The calculations used rev-vdW-DF2 as implemented in CP2K. They were carried out for 6 crystals that contain silicon. The table gives the resulting elastic constant C11, maximum zone-centre phonon frequency without LO shift and elastic constant C33.

```
crystal               C11 (GPa)  max. phonon at Γ, no LO shift (cm⁻¹)  C33 (GPa)
TiSiC2 (P-6m2)            351.5                                 787.4        174
SiSnC2 (P-6m2)            291.4                                 880.0         25
Ta2Si (antifluorite)      210.1                                 358.8        195
Zr2Si (R-3m)              122.8                                 373.2        148
Ti2Si (R-3m)              117.8                                 406.7        159
Si3Ge5Pb2 (I-4m2)          97.6                                 355.7         82
```

The maximum zone-centre phonon frequency without LO shift ranges from 355.7 cm⁻¹ for Si3Ge5Pb2 to 880.0 cm⁻¹ for SiSnC2. The elastic constant C11 and the maximum zone-centre phonon frequency without LO shift tend to rise together. This holds for most, though not necessarily all, entries. Ta2Si does not fit this pattern when set beside Ti2Si. Its elastic constant C11 is higher, 210.1 GPa against 117.8 GPa. Its maximum zone-centre phonon frequency without LO shift is lower, 358.8 cm⁻¹ against 406.7 cm⁻¹.